For 15 point defects in crystals that contain tin, the table gives the density of states near the Fermi level and change in volume per atom as calculated with PBEsol in GPAW 26.7.0.

\begin{tabular}{lrrrr}
\hline
crystal & crystal structure & defect & DOS within 0.4 eV of the Fermi level (states/eV per atom) & change in volume (\%) \\
\hline
VFe2Sn & Heusler & 25\% Sb & 1.1 & 0.188 \\
Ti2Sn & P6\_3/mmc & 25\% In & 0.9 & 0.183 \\
Zr10AlGaSn6 & P-31m & 5\% Hf & 0.6 & -0.105 \\
Cu3Sn & P6\_3/mmc & 16.7\% Co & 0.5 & -2.634 \\
In2AuSn2 & Aea2 & 25\% Zn & 0.4 & -0.146 \\
Si2Ge3Sn & P3m1 & 16.7\% Sb & 0.3 & 4.862 \\
Ge7SnC4 & P3m1 & 25\% P & 0.3 & 11.021 \\
Ge4Sn & Imm2 & 12.5\% As & 0.2 & 1.375 \\
Si3Ge3SnC & Pm & 8.33\% As & 0.2 & 0.293 \\
Si2Ge3Sn2C & Pmm2 & 25\% Ga & 0.2 & -3.174 \\
Si2GeSnC2 & P3m1 & 12.5\% As & 0.2 & -0.880 \\
SiGe3Sn2 & P3m1 & Ga-doped, cell of 24 atoms & 0.1 & -1.954 \\
Si7Sn & P3m1 & In-doped, cell of 32 atoms & 0.1 & 1.655 \\
SnGeSiC & P3m1 & 25\% B, −3\% biaxial strain in the (0001) plane & 0.1 & 1.294 \\
Ge3Sn & R3m & Si-doped, +0.5\% biaxial strain in the (0001) plane, cell of 28 atoms & 0.1 & -0.238 \\
\hline
\end{tabular}

No clear connection between density of states near the Fermi level and change in volume per atom appears among the crystals listed. At the top of the range of change in volume per atom is Ge7SnC4 with 25% P with 11.021 %. At the bottom is Si2Ge3Sn2C with 25% Ga with -3.174 %.